Calculated effective hole mass, band gap and effective electron mass of crystals of space group P3m1 that contain nitrogen

The table lists the calculated effective hole mass, band gap and effective electron mass of 8 crystals of space group P3m1 that contain nitrogen. All values were obtained with LDA in FLEUR. Before these calculations, all structures had been relaxed with PBEsol.

```
crystal   hole mass (mₑ)  band gap (eV)  electron mass (mₑ)
LaAlInN3           0.646           0.52                 0.5
ZnSiN2             0.678           0.84                 0.3
InBN2              0.393           0.85                 0.2
ScAlGaN3           0.682           1.25                 0.5
Al3InN4            0.721           1.45                 0.3
YAlInN3            0.682           1.49                 0.4
ScAlInN3           0.705           1.58                 0.5
GaBN2              0.703           3.39                 0.4
```

The band gap is largest for GaBN2, at 3.39 eV, and smallest for LaAlInN3, at 0.52 eV. As a tendency, the crystals with the larger band gaps also have the larger effective hole masses. Compared with Al3InN4, GaBN2 has a larger band gap (3.39 eV against 1.45 eV) but an effective hole mass that is smaller (0.703 mₑ against 0.721 mₑ). This pair runs against the tendency. For ZnSiN2 and InBN2, the band gap nearly coincides (0.84 eV, 0.85 eV), while the effective hole mass separates them (0.678 mₑ, 0.393 mₑ). In the series ScAlInN3 1.58 eV, YAlInN3 1.49 eV, LaAlInN3 0.52 eV, one element moves down a group of the periodic table, and the band gap falls at every step.

As a rule, LDA yields band gaps smaller than those measured. Whether each of these crystals can be made is not settled by such calculations, and some of them exist only on paper.